**Table of outward shift of the neighbours, density of states near the Fermi level and defect formation energy for boron vacancies**

The following data cover 15 boron vacancies. For each, the table gives the outward shift of the neighbours, density of states near the Fermi level and defect formation energy, calculated with r2SCAN in VASP 6.6.1.

```
crystal  crystal structure                                     defect  mean outward shift of neighbours (Å)  DOS within 0.4 eV of the Fermi level (states/eV per atom)  defect formation energy (eV)
MoB2                  R-3m  B vacancy (site 1 of 2), cell of 23 atoms                                 0.099                                                        0.3                           2.1
MgAlB4                Immm                B vacancy, cell of 23 atoms                                 0.127                                                        0.1                           2.6
NiB                   Cmcm                B vacancy, cell of 23 atoms                                −0.021                                                        0.3                           0.2
YRu3B2              P6/mmm                B vacancy, cell of 35 atoms                                 0.032                                                        0.7                           2.3
ZrB2                P6/mmm                B vacancy, cell of 23 atoms                                 0.072                                                        0.3                           3.9
YB2C2               P4/mbm                B vacancy, cell of 39 atoms                                 0.094                                                        0.1                           2.6
B3PN2                 P3m1  B vacancy (next to 3 N), cell of 23 atoms                                 0.168                                                        0.2                           3.3
RhB              NiAs type                B vacancy, cell of 31 atoms                                −0.018                                                        0.2                           0.6
NaPt3B              P6/mmm                B vacancy, cell of 29 atoms                                −0.041                                                        0.3                           1.8
RuReB4               P-6m2  B vacancy (site 1 of 2), cell of 23 atoms                                −0.049                                                        0.3                           2.4
AlRe2B2               Cmmm                B vacancy, cell of 24 atoms                                −0.109                                                        0.3                          −1.0
YSc3B8              P6/mmm  B vacancy (site 2 of 2), cell of 23 atoms                                 0.245                                                        0.3                           2.8
NbB2                P6/mmm                B vacancy, cell of 23 atoms                                −0.002                                                        0.3                          −0.8
TaB2                P6/mmm                B vacancy, cell of 23 atoms                                −0.018                                                        0.3                          −1.4
WB2               P6_3/mmc  B vacancy (site 1 of 3), cell of 47 atoms                                 0.006                                                        0.3                           2.6
```

The outward shift of the neighbours and the defect formation energy tend to go together here. Where the outward shift of the neighbours is larger, the defect formation energy is mostly higher as well. Compare the B vacancy in NbB2 with the B vacancy in RuReB4: the outward shift of the neighbours of the B vacancy in NbB2 is larger (−0.002 Å against −0.049 Å), while its defect formation energy is lower (−0.8 eV against 2.4 eV). This runs against the tendency.